Exercise: electron affinity, ionisation energy and band gap for films that contain selenium

The table lists the electron affinity, ionisation energy and band gap of 7 films that contain selenium. All values were calculated with PBEsol in PySCF. Before these calculations, the structures had been relaxed with PBE.

```
crystal,crystal structure,film,electron affinity (eV),ionisation energy (eV),band gap (eV)
GeSn2Te2Se(11-20),P3m1,4.3 Å,3.90,4.8,0.904
KSbSe2(001),P2/c,12.5 Å,4.00,5.0,0.969
Hg3TeSeS(11-20),P3m1,6.7 Å,4.47,5.2,0.761
BiSeI(010),Pnma,6.3 Å,4.10,5.5,1.389
BaAg2SnSe4(001),I222,4.3 Å,4.15,5.6,1.472
In2CdSe4(101),I-42m,10.6 Å,4.84,5.8,0.946
Cd2SeS(11-20),P3m1,8.6 Å,4.26,5.9,1.665
```

Crystals with a higher ionisation energy mostly have a larger electron affinity as well. BaAg2SnSe4(001) has a higher ionisation energy than Hg3TeSeS(11-20) (5.6 eV against 5.2 eV). Yet its electron affinity is smaller: 4.15 eV against 4.47 eV.